# Table of formation energy, volume per atom and density for crystals of space group P3m1

In this exercise we look at 16 crystals of space group P3m1. Their formation energy, volume per atom and density were calculated with SevenNet-0, using SevenNet, and are listed in the table.

```
crystal     formation energy (eV/atom)  volume per atom (Å³)  density (g/cm³)
Zr2Cr2SiC3                     -0.3822                  12.1            6.024
HfSi3O8                        -2.9253                  20.1            2.694
LaScO3                         -3.3807                  14.3            5.402
ZrSi5Ge2C4                      0.0816                  14.4            4.093
Co3NiSiSn                      -0.2020                  12.3            8.632
MnZn4S5                        -0.7568                  20.6            3.841
AlGaIn2Sb4                     -0.1276                  33.3            5.075
Zr2NbMn8Al                     -0.1969                  13.6            7.551
Ga6AsP5                        -0.4094                  21.3            4.211
AlGa2SbN2                      -0.3574                  16.5            5.314
Mn3Cu3Sb2P                      0.1068                  17.7            6.582
ScCuS2                         -1.3088                  18.4            3.897
MgCd3O4                        -1.4082                  15.8            5.582
GaInO2                         -1.4011                  17.7            5.069
FeCo4Ni                         0.0513                  10.9            8.912
GaIn2As3                       -0.2514                  27.7            5.234
```

A higher density mostly goes with a smaller volume per atom in this table. AlGaIn2Sb4 goes against this tendency. Its density is higher than that of HfSi3O8 (5.075 g/cm³ against 2.694 g/cm³), yet its volume per atom, 33.3 Å³, is larger than the 20.1 Å³ of HfSi3O8. Although AlGaIn2Sb4 has the larger volume per atom, it is denser than HfSi3O8 because its atoms are heavier on average, 102 u against 33 u. Density is mean atomic mass divided by volume per atom, so the heavier atoms more than make up for the extra room. Another case to look at is GaIn2As3 compared with ZrSi5Ge2C4. Although GaIn2As3 has the higher density of the two, at 5.234 g/cm³ against 4.093 g/cm³, its volume per atom is larger: 27.7 Å³ for GaIn2As3, 14.4 Å³ for ZrSi5Ge2C4. For GaIn2As3, the volume per atom is larger than for ZrSi5Ge2C4, yet the density is higher. This comes from the heavier atoms of GaIn2As3, which average 87 u against 35 u. With density equal to mean atomic mass over volume per atom, the mass wins. Of all the crystals listed, FeCo4Ni has the highest density (8.912 g/cm³) and HfSi3O8 the lowest (2.694 g/cm³). Although AlGa2SbN2 and GaIn2As3 match closely in density, at 5.314 g/cm³ and 5.234 g/cm³, their volume per atom is clearly different, 16.5 Å³ against 27.7 Å³.